Calculations with r2SCAN in the unnamed code gave the effective electron mass and formation energy listed here for 12 crystals of space group Imm2. The mean atomic mass came from the formula, not from the calculations.

| crystal | electron mass (mₑ) | mean atomic mass (u) | formation energy (eV/atom) |
|---|---|---|---|
| LuYAl2O6 | 0.797 | 41.38 | -3.59 |
| AlGa2SbP2 | 0.226 | 58.36 | -0.40 |
| CdSiO3 | 0.315 | 37.70 | -2.11 |
| SrHfAl2O6 | 1.150 | 41.61 | -3.33 |
| KYPdO3 | 0.515 | 47.07 | -2.08 |
| MgZn4S4O | 0.226 | 43.01 | -1.27 |
| ZrSiGeSnO8 | 0.343 | 36.55 | -2.43 |
| LuYIn2O6 | 0.379 | 58.95 | -2.72 |
| ZnCd4Se5 | 0.099 | 90.99 | -0.77 |
| LuYGa2O6 | 0.428 | 49.93 | -2.92 |
| Zn5TeSe3S | 0.136 | 72.35 | -0.79 |
| Zn3Te2Se | 0.117 | 88.39 | -0.64 |

Where the effective electron mass was larger, the formation energy was usually lower. AlGa2SbP2 and ZnCd4Se5 went against this. AlGa2SbP2 had the larger effective electron mass, 0.226 mₑ against 0.099 mₑ, but its formation energy, -0.40 eV/atom, was higher than the -0.77 eV/atom of ZnCd4Se5. Taken as a group, the 3 crystals that contain aluminium averaged 0.724 mₑ in effective electron mass, the remaining ones 0.284 mₑ. The smallest effective electron mass in the table belonged to ZnCd4Se5 (0.099 mₑ), the largest to SrHfAl2O6 (1.150 mₑ).